Here we turn to 10 films that contain niobium. Their work function and density of states near the Fermi level, as listed in the table, come from calculations with LDA performed in VASP. Before these calculations, all structures were relaxed with r2SCAN.

```
crystal,crystal structure,film,work function (eV),DOS within 0.2 eV of the Fermi level (states/eV per atom)
NbAlN2(11-20),R-3m,8.7 Å,3.8,0.206
TaNb2Al9(001),Immm,17.2 Å,4.5,0.346
Ta2NbCN2(010),Amm2,18.3 Å,4.8,0.372
Zr3HfNbN5(010),Imm2,6.8 Å,2.7,0.386
NbNi4P2(001),P4_2/mnm,8.8 Å,5.0,0.785
NbSi2(0001),P6_222,8.8 Å,4.2,0.798
Nb2Mo3(110),C2/m,12.7 Å,4.3,0.808
NbMo(110),CsCl type,11.3 Å,4.7,0.853
NbRh(101),P4/mmm,9.1 Å,4.9,1.000
Nb2Ni(100),I4/mcm,9.2 Å,3.9,1.256
```

No crystal in the table exceeds NbNi4P2(001) in work function (5.0 eV), and none falls below Zr3HfNbN5(010) (2.7 eV). Ordering the crystals by work function does not bring any clear order into their values of density of states near the Fermi level. Of the crystals listed, 3 contain nitrogen. Their mean work function is 3.8 eV, against 4.5 eV for the remainder.